Computed values of band gap and effective hole mass for crystals that contain oxygen

The table below lists the band gap and effective hole mass of 10 crystals that contain oxygen, as calculated with vdW-DF-cx in SIESTA 5.4.2.

```json
[
  {"crystal": "InBiO3", "structure": "C2/m", "band gap (eV)": 1.481, "hole mass (mₑ)": 0.943},
  {"crystal": "MgCdGeSnO6", "structure": "R3", "band gap (eV)": 1.202, "hole mass (mₑ)": 1.937},
  {"crystal": "CrMoO6", "structure": "Amm2", "band gap (eV)": 1.364, "hole mass (mₑ)": 1.493},
  {"crystal": "SrO2", "structure": "I4/mmm", "band gap (eV)": 2.781, "hole mass (mₑ)": 2.451},
  {"crystal": "BaTiO3", "structure": "R3m", "band gap (eV)": 2.236, "hole mass (mₑ)": 1.155},
  {"crystal": "TiO2", "structure": "Pbcn", "band gap (eV)": 2.644, "hole mass (mₑ)": 1.086},
  {"crystal": "TiSn3O8", "structure": "I-42m", "band gap (eV)": 1.471, "hole mass (mₑ)": 1.736},
  {"crystal": "CuRhO2", "structure": "R-3m", "band gap (eV)": 0.679, "hole mass (mₑ)": 2.156},
  {"crystal": "Si3GeO8", "structure": "Pmmm", "band gap (eV)": 3.402, "hole mass (mₑ)": 1.242},
  {"crystal": "Cu3AgO2", "structure": "R-3m", "band gap (eV)": 0.645, "hole mass (mₑ)": 0.538}
]
```

The band gap and the effective hole mass appear to vary independently of each other in this set. At one end of the range lies Si3GeO8, whose band gap of 3.402 eV is the largest in the table. At the other end lies Cu3AgO2, with 0.645 eV.